# The density and mean nearest-neighbour distance of crystals that contain titanium

For 10 crystals that contain titanium, the table gives the density and mean nearest-neighbour distance. The values come from calculations with PBE, carried out in SIESTA. The mean atomic mass is not a result of the calculations. It follows directly from the formula.

```json
[
  {"crystal": "TiTa2NbC4 (Cm)", "mean atomic mass (u)": 68.84, "density (g/cm³)": 10.384, "mean nearest-neighbour distance (Å)": 2.2072},
  {"crystal": "Ti2Cd (I4/mmm)", "mean atomic mass (u)": 69.38, "density (g/cm³)": 6.292, "mean nearest-neighbour distance (Å)": 2.8338},
  {"crystal": "Sr2TiMnO6 (P4/mmm)", "mean atomic mass (u)": 37.40, "density (g/cm³)": 5.259, "mean nearest-neighbour distance (Å)": 2.0878},
  {"crystal": "ZrTi3N4 (Pm-3m)", "mean atomic mass (u)": 36.36, "density (g/cm³)": 5.794, "mean nearest-neighbour distance (Å)": 2.1841},
  {"crystal": "Ba2TiMoO6 (Fm-3m)", "mean atomic mass (u)": 51.45, "density (g/cm³)": 6.424, "mean nearest-neighbour distance (Å)": 2.1913},
  {"crystal": "Y4Ti3SnO14 (R-3m)", "mean atomic mass (u)": 38.27, "density (g/cm³)": 5.158, "mean nearest-neighbour distance (Å)": 2.0476},
  {"crystal": "HfTi2SiO8 (C222)", "mean atomic mass (u)": 35.86, "density (g/cm³)": 5.143, "mean nearest-neighbour distance (Å)": 1.8881},
  {"crystal": "TiTaCo6 (P4/mmm)", "mean atomic mass (u)": 72.80, "density (g/cm³)": 10.288, "mean nearest-neighbour distance (Å)": 2.5373},
  {"crystal": "TiWMoC2 (R3m)", "mean atomic mass (u)": 70.34, "density (g/cm³)": 9.921, "mean nearest-neighbour distance (Å)": 2.1250},
  {"crystal": "Ti2TaCoSi4 (Pmmm)", "mean atomic mass (u)": 55.99, "density (g/cm³)": 6.545, "mean nearest-neighbour distance (Å)": 2.5057}
]
```

The density broadly follows the mean atomic mass. Compare Ti2Cd with Ti2TaCoSi4. The mean atomic mass is 69.38 u for Ti2Cd and 55.99 u for Ti2TaCoSi4. The density, however, is 6.292 g/cm³ for Ti2Cd and 6.545 g/cm³ for Ti2TaCoSi4, so it is lower for Ti2Cd. The atoms in Ti2Cd are heavier than those in Ti2TaCoSi4. They also occupy more room, 18.3 Å³ per atom against 14.2 Å³. The volume difference is the larger effect, and it makes Ti2Cd the less dense crystal.